## Work function and surface energy of films that contain tin

For 6 films that contain tin, the table gives the work function and surface energy, as calculated with PBE in GPAW.

<table>
<tr><th>crystal</th><th>crystal structure</th><th>film</th><th>work function (eV)</th><th>surface energy (J/m²)</th></tr>
<tr><td>ScAuSn(110)</td><td>half-Heusler</td><td>9.2 Å</td><td>4.0</td><td>1.241</td></tr>
<tr><td>AgSnTeSe(11-20)</td><td>R3m</td><td>6.3 Å</td><td>4.6</td><td>0.318</td></tr>
<tr><td>Cu2AgAuSn2(100)</td><td>I4mm</td><td>6.3 Å</td><td>4.4</td><td>0.705</td></tr>
<tr><td>PdSn4(001)</td><td>Ccce</td><td>6.5 Å</td><td>4.1</td><td>0.570</td></tr>
<tr><td>MgSnN2(11-20)</td><td>P-6m2</td><td>7.5 Å</td><td>4.6</td><td>0.979</td></tr>
<tr><td>HfSnO4(010)</td><td>Cmmm</td><td>3.4 Å</td><td>5.9</td><td>1.917</td></tr>
</table>

In this table, work function and surface energy show no clear relation. The work function is largest for HfSnO4(010) (5.9 eV) and smallest for ScAuSn(110) (4.0 eV).